Point defects in crystals that contain barium: maximum gap near the Fermi level and change in volume per atom

The table holds 18 point defects in crystals that contain barium. It lists their maximum gap near the Fermi level and change in volume per atom. VASP 6.6.1 was used to compute these with PBE.

```
crystal,crystal structure,defect,max. gap near the Fermi level (eV),change in volume (%)
BaAlSiH,P3m1,"Ge-doped, +0.5% biaxial strain in the (0001) plane, cell of 36 atoms",0.53,0.062
BaTiH2Se2,Pmm2,"Cl-doped, cell of 24 atoms",0.66,0.446
Ba2SnS4,P2_1/c,"As-doped, cell of 28 atoms",0.93,0.299
BaSrTi2O6,Cm,16.7% N,0.97,1.243
Ba2ZrTiO6,P4mm,8.33% N,1.22,1.249
BaSnO3,cubic perovskite,"Zr-doped, cell of 40 atoms",1.36,0.402
Ba2TaAlO6,P4/mmm,"Sn-doped, cell of 40 atoms",1.43,1.865
BaSnS2,P2_1/c,"La-doped, cell of 32 atoms",1.46,-1.893
Ba3Na2SrLi2H12,P-4m2,"Hg-doped, cell of 40 atoms",1.62,3.842
Ba2NaLiH6,Fm-3m,"Cd-doped, cell of 40 atoms",2.02,0.320
BaSiN2,Cmce,"C-doped, cell of 32 atoms",2.12,0.869
BaO,rock salt,"Sr-doped, cell of 32 atoms",2.13,-1.155
Ba2LaTaO6,R-3,8.33% N,2.18,0.914
BaTiO3,R3m,"In-doped, cell of 35 atoms",2.67,1.723
BaZrO3,cubic perovskite,25% Ta,3.08,-1.826
Ba2SrZr3O9,P-3m1,"La-doped, cell of 30 atoms",3.26,-0.443
BaSr2P2O8,R-3m,"Pb-doped, cell of 26 atoms",4.04,0.947
BaCaF4,R-3m,"Lu-doped, cell of 24 atoms",5.24,-4.270
```

Lu-doped BaCaF4 has the largest maximum gap near the Fermi level in the table, at 5.24 eV. Ge-doped BaAlSiH has the smallest, at 0.53 eV. Knowing the change in volume per atom does not help to predict the maximum gap near the Fermi level for these crystals. The mean maximum gap near the Fermi level is 1.21 eV for the 4 crystals that contain hydrogen. It is 2.29 eV for the others.